### Distance to the site's neighbours and change in volume per atom for a set of point defects in crystals that contain selenium

For 13 point defects in crystals that contain selenium, distance to the site's neighbours and change in volume per atom were computed at the CHGNet 0.3.0 level using the chgnet package and are summarized in the table.

| crystal | crystal structure | defect | mean distance to neighbours (Å) | change in volume (%) |
|---|---|---|---|---|
| Na3BiSe4 | I-43m | Ge-doped, cell of 32 atoms | 2.3852 | 0.4 |
| Al2CdSe4 | I4_1/amd | Zn-doped, cell of 28 atoms | 2.5171 | −1.7 |
| Mg5SeS4 | I-4m2 | 12.5% P | 2.5606 | 0.8 |
| Mg2Zn2SeS3 | P3m1 | 8.33% Sb, +1.6% biaxial strain in the (0001) plane | 2.6384 | 0.8 |
| Cd4SeS3 | P-43m | P-doped, cell of 32 atoms | 2.5195 | 0.5 |
| CdSe | wurtzite | Mg-doped, cell of 36 atoms | 2.6179 | −0.5 |
| Cd5Se2S3 | R3m | 16.7% Cl | 2.8482 | 2.6 |
| GeSnTeSe | R3m | Au-doped, cell of 28 atoms | 2.5532 | 1.0 |
| GaCuSeS | Cc | 25% Cd, +0.75% biaxial strain in the (001) plane | 2.5991 | 4.6 |
| Sn4Te2SeS5 | Cm | 16.7% I | 3.3227 | 1.4 |
| CuBiSeO | P4/nmm | As-doped, cell of 32 atoms | 2.4248 | 0.2 |
| SnPbTeSe | R3m | 25% Sb | 3.2158 | −0.8 |
| CdPbSe2 | P6_3mc | Bi-doped, cell of 32 atoms | 2.8115 | −0.9 |

Distance to the site's neighbours and change in volume per atom show no systematic correlation here. Among the listed crystals, distance to the site's neighbours is largest for Sn4Te2SeS5 with 16.7% I (3.3227 Å) and smallest for Ge-doped Na3BiSe4 (2.3852 Å).

For the subset of 3 crystals that contain tellurium, the mean distance to the site's neighbours is 3.0306 Å. For the remaining crystals it is 2.5922 Å. Despite similar distance to the site's neighbours (2.8482 Å for Cd5Se2S3 with 16.7% Cl, 2.8115 Å for Bi-doped CdPbSe2), the change in volume per atom differs markedly: 2.6 % against −0.9 %.